**Sheets that contain sulfur: ionisation energy and band gap**

Below are PBE+D3 results for 9 sheets that contain sulfur. The calculations were run in CP2K 2026.2 and give the ionisation energy and band gap of each crystal. The atomic positions and cell shapes were taken from a prior PBE+D3(BJ) relaxation.

| crystal | form | ionisation energy (eV) | band gap (eV) |
|---|---|---|---|
| SnS2 | single layer | 6.934 | 1.554 |
| In2S3 | 2 layers | 6.785 | 0.812 |
| SiS2 | 3 layers | 6.472 | 3.106 |
| SnSeS | 3 layers | 6.129 | 0.798 |
| Ga2SeS | single layer | 6.018 | 2.189 |
| GaInS2 | 2 layers | 6.017 | 1.524 |
| GaS | turned 180°, S over Ga | 6.012 | 2.092 |
| As2S3 | 2 layers | 5.457 | 1.732 |
| CaBiS2F | single layer | 4.927 | 0.722 |

The data give no sign of a systematic connection between band gap and ionisation energy. Of all crystals listed, SiS2 has the largest band gap (3.106 eV). CaBiS2F has the smallest band gap (0.722 eV).